Crystals that contain manganese compared by net spin moments per atom

Computed with WC (SIESTA 5.4.2): net spin moments per atom for 11 crystals that contain manganese. Geometries come from an earlier relaxation with PBE. Only the mean atomic mass is not a calculated value. It follows from the formula.

```
crystal      structure  mean atomic mass (u)  net moment per atom (μB)
MnZnTeSe          P3m1                 81.72                      1.21
MnCu2SnS4        I-42m                 53.62                      0.61
CaMn2O4           Fddd                 30.56                      0.00
VMnO4           Pmn2_1                 28.31                      0.67
CaMn4Cu3O12       Im-3                 32.12                      0.45
HfMn6Sn6        P6/mmm                 93.88                      1.03
MnNi2Sn        Heusler                 72.76                      1.04
VMnCoS4           Imma                 41.86                      0.93
Mn5Sn3        P6_3/mcm                 78.85                      1.92
MnFe3Pt4        I4/mmm                125.35                      1.75
LuMnCoO4           R3m                 50.41                      0.98
```

The net spin moment per atom ranges from 0.00 μB for CaMn2O4 to 1.92 μB for Mn5Sn3. The mean atomic mass and the net spin moment per atom tend to move together: higher mean atomic mass, larger net spin moment per atom. MnCu2SnS4 breaks the pattern relative to VMnCoS4, with a higher mean atomic mass (53.62 u vs 41.86 u) but a smaller net spin moment per atom (0.61 μB vs 0.93 μB). Averaged over the 4 crystals that contain oxygen, the net spin moment per atom is 0.53 μB, against 1.21 μB for the rest.

These results say nothing about whether each crystal can be synthesised, and a few of them exist only on paper.